# Calculated mean nearest-neighbour distance and surface energy of films that contain aluminium

The table lists the mean nearest-neighbour distance and surface energy of 11 films that contain aluminium, calculated with rigid-ion Morse in LAMMPS.

```
crystal          crystal structure    film  mean nearest-neighbour distance (Å)  surface energy (J/m²)
Al4GeO8(001)                  C2/m  15.2 Å                                 1.75                   2.41
ScAl3O6(10-10)               P-3m1   5.4 Å                                 1.81                   1.83
ScZnAlO4(11-20)                R3m   8.0 Å                                 1.89                   1.68
LiAlO2(11-20)                 R-3m   7.1 Å                                 1.85                   2.67
Sr3Al2O6(101)               I4/mmm   3.7 Å                                 1.98                   1.02
Al2Si2O7(001)                 C2/c   4.4 Å                                 1.59                   2.35
ScAlMgO4(11-20)                R3m   6.5 Å                                 1.89                   1.62
ScAlO3(11-20)                  R3c   5.1 Å                                 1.85                   2.04
CaAl2O4(010)                P2_1/m   9.4 Å                                 1.92                   1.60
AlCuO2(10-10)             P6_3/mmc   7.4 Å                                 1.84                   1.21
Al2O3(10-11)                  R-3c   6.0 Å                                 1.77                   2.23
```

At the upper end of the range of surface energy lies LiAlO2(11-20) with 2.67 J/m². At the lower end lies Sr3Al2O6(101) with 1.02 J/m². The surface energy and the mean nearest-neighbour distance largely run in opposite directions: the larger the mean nearest-neighbour distance, the lower the surface energy in most cases. Against this tendency, the surface energy of ScZnAlO4(11-20) (1.68 J/m²) is higher than that of AlCuO2(10-10) (1.21 J/m²), even though the mean nearest-neighbour distance of ScZnAlO4(11-20) (1.89 Å) is larger than that of AlCuO2(10-10) (1.84 Å).